Table of mean nearest-neighbour distance and density of states near the Fermi level for films with (101) faces

I calculated the mean nearest-neighbour distance and density of states near the Fermi level of 7 films with (101) faces with PBE, using GPAW, and collect the results in the table below.

<table>
<tr><th>crystal</th><th>crystal structure</th><th>film</th><th>mean nearest-neighbour distance (Å)</th><th>DOS within 0.2 eV of the Fermi level (states/eV per atom)</th></tr>
<tr><td>LaCo2Ge2(101)</td><td>I4/mmm</td><td>3.8 Å</td><td>2.283</td><td>0.472</td></tr>
<tr><td>Ta2Si(101)</td><td>I4/mcm</td><td>7.9 Å</td><td>2.587</td><td>0.835</td></tr>
<tr><td>NiRu(101)</td><td>–</td><td>8 Å, Ni at the surface</td><td>2.496</td><td>1.508</td></tr>
<tr><td>In(101)</td><td>I4/mmm</td><td>13.8 Å</td><td>3.343</td><td>0.531</td></tr>
<tr><td>Sn(101)</td><td>I4_1/amd</td><td>17.0 Å</td><td>2.990</td><td>0.534</td></tr>
<tr><td>Ta2Co(101)</td><td>I4/mcm</td><td>9.7 Å</td><td>2.520</td><td>1.089</td></tr>
<tr><td>Ni2B(101)</td><td>I4/mcm</td><td>6.5 Å</td><td>2.026</td><td>0.678</td></tr>
</table>

The density of states near the Fermi level ranges from 0.472 states/eV per atom for LaCo2Ge2(101) to 1.508 states/eV per atom for NiRu(101). Across this set, the mean nearest-neighbour distance does not follow the density of states near the Fermi level in any clear way.